This table gives calculated values, not measured ones: the Fermi velocity and density of states near the Fermi level of 17 crystals of space group Pmm2, obtained with PBEsol in FLEUR MaX-R8.1. A relaxation with r2SCAN precedes these calculations and supplies the crystal structures. The calculations do not produce the mean atomic mass. It comes directly from the chemical formula.

```
crystal,mean Fermi velocity (×10⁵ m/s),mean atomic mass (u),DOS within 0.2 eV of the Fermi level (states/eV per atom)
NiPdSi2,6.198,55,0.289
In2CuAg,9.171,100,0.311
Ag3As,7.197,100,0.320
TaSiC2,3.859,58,0.348
TiWGe2,5.659,94,0.422
TaPt2Mo,5.025,167,0.487
NbPt2Mo,4.982,145,0.529
HfNbN2,3.318,75,0.547
AlPt2Mo,3.554,128,0.570
PtRhMo2,5.191,122,0.579
AgPtMo2,3.814,124,0.598
CuPtMo2,3.722,113,0.607
TiNbN2,2.815,42,0.612
Pt2WMo,3.713,167,0.705
NiPtMo2,3.306,111,0.817
PtRh2Mo,3.456,124,1.066
LuYZrTa,2.404,134,1.068
```

Of all entries, LuYZrTa reaches the highest density of states near the Fermi level (1.068 states/eV per atom), while NiPdSi2 shows the lowest (0.289 states/eV per atom). Where the Fermi velocity is higher, the density of states near the Fermi level is mostly lower. CuPtMo2 departs from this tendency: its Fermi velocity is higher than that of HfNbN2 (3.722 ×10⁵ m/s against 3.318 ×10⁵ m/s), yet its density of states near the Fermi level is higher (0.607 states/eV per atom against 0.547 states/eV per atom). Among the 3 crystals that contain silver, the mean density of states near the Fermi level is 0.410 states/eV per atom, against 0.618 states/eV per atom for all other entries.